Here are density of states near the Fermi level and longitudinal speed of sound of 12 crystals of the CsCl type. Every number comes from a rev-vdW-DF2 calculation in CP2K 2026.2.

```
crystal  DOS within 0.2 eV of the Fermi level (states/eV per atom)  longitudinal speed of sound (km/s)
OsSi                                                          0.15                               5.728
TiOs                                                          0.22                               5.718
HfRu                                                          0.23                               4.969
ZrZn                                                          0.29                               4.947
ScCu                                                          0.68                               5.303
ScAg                                                          0.82                               4.438
LuZn                                                          0.87                               3.534
GaRu                                                          0.96                               5.654
ScZn                                                          0.99                               5.231
LaZn                                                          1.02                               3.626
ScCd                                                          1.08                               4.364
YZn                                                           1.15                               4.369
```

As longitudinal speed of sound goes up, density of states near the Fermi level mostly goes down: entries with a higher longitudinal speed of sound usually show a lower density of states near the Fermi level. The tendency breaks for GaRu and ZrZn. Although the longitudinal speed of sound of GaRu (5.654 km/s) is higher than that of ZrZn (4.947 km/s), the density of states near the Fermi level of GaRu (0.96 states/eV per atom) is higher than that of ZrZn (0.29 states/eV per atom). Another case of this kind concerns ScZn and ScAg. Of the two, ScZn has the higher longitudinal speed of sound, 5.231 km/s as opposed to 4.438 km/s, whereas its density of states near the Fermi level is higher: 0.99 states/eV per atom against 0.82 states/eV per atom for ScAg. Longitudinal speed of sound decreases steadily down the group: ScZn 5.231 km/s, YZn 4.369 km/s, LaZn 3.626 km/s.